The following 9 crystals of two elements were calculated with PBE in VASP. The table gives their Drude plasma energy, density and volume per atom. The column for mean atomic mass is derived from the formula of each crystal and involves no calculation.

```
crystal,mean atomic mass (u),Drude plasma energy (eV),density (g/cm³),volume per atom (Å³)
YAu2 (I4/mmm),161,4.75,12.59,21.2
LiAg (P4/mmm),57,7.39,5.96,16.0
Zr3Al (Cu3Au type),75,3.63,5.94,21.0
MgPd3 (Cu3Au type),86,5.80,9.14,15.6
Al2Cu (Immm),39,9.72,4.42,14.7
CoRu (P-3m1),80,6.34,10.64,12.5
BaZn (CsCl type),101,4.77,4.90,34.4
ZrHg3 (Cu3Au type),173,4.64,13.01,22.1
NbIr (P4/mmm),143,7.69,14.76,16.0
```

Across the table, Al2Cu is at the top end of the Drude plasma energy range with 9.72 eV, and Zr3Al is at the bottom end with 3.63 eV. As a rule, the volume per atom falls as the Drude plasma energy rises, although individual crystals deviate.

BaZn is an exception to this: its Drude plasma energy is higher than that of Zr3Al (4.77 eV against 3.63 eV), yet its volume per atom is larger (34.4 Å³ against 21.0 Å³). Likewise, NbIr has a higher Drude plasma energy than CoRu (7.69 eV and 6.34 eV), while its volume per atom of 16.0 Å³ is larger than the 12.5 Å³ found for CoRu. A close match in Drude plasma energy (4.75 eV for YAu2, 4.77 eV for BaZn) does not carry over to volume per atom, which is 21.2 Å³ for YAu2 and 34.4 Å³ for BaZn.